Calculated effective hole mass and band gap of crystals that contain tellurium

We calculated the effective hole mass and band gap of 9 crystals that contain tellurium with vdW-DF-C09, using SIESTA 5.4.2, and collected the results in the table. Before these calculations, the structures had been relaxed with a different method, rev-vdW-DF2. The mean atomic mass column needs no calculation of the crystal. The formula fixes it.

```
crystal     structure  hole mass (mₑ)  mean atomic mass (u)  band gap (eV)
GeBi2Te4          R3m            0.19                   143          0.310
WMo3Te5Se3       P3m1            1.00                   112          0.351
SnBi4Te7        P-3m1            0.07                   154          0.355
Ge2TeSe        Pmc2_1            0.28                    88          0.396
GeSnBi4Te8       C2/m            0.08                   146          0.433
MoTeSe             Cm            1.54                   101          0.584
WMo3Te6Se2       P3m1            1.51                   116          0.585
W2Mo2TeSe7       P3m1            1.47                   103          0.605
Mo4Te7Se           Pm            1.79                   113          0.662
```

Mo4Te7Se has the largest effective hole mass, 1.79 mₑ, and SnBi4Te7 the smallest, 0.07 mₑ. Compare the band gap and effective hole mass columns: a larger band gap tends to go with a larger effective hole mass.

An exception is GeSnBi4Te8: its band gap is larger than that of WMo3Te5Se3 (0.433 eV against 0.351 eV), yet its effective hole mass is smaller (0.08 mₑ against 1.00 mₑ). Take one more pair, SnBi4Te7 and GeBi2Te4. The band gap is 0.355 eV for SnBi4Te7 and 0.310 eV for GeBi2Te4, so SnBi4Te7 has the larger band gap. Still, the effective hole mass of SnBi4Te7 (0.07 mₑ) is smaller than that of GeBi2Te4 (0.19 mₑ). The 5 crystals that contain molybdenum have a mean effective hole mass of 1.46 mₑ, the others one of 0.15 mₑ.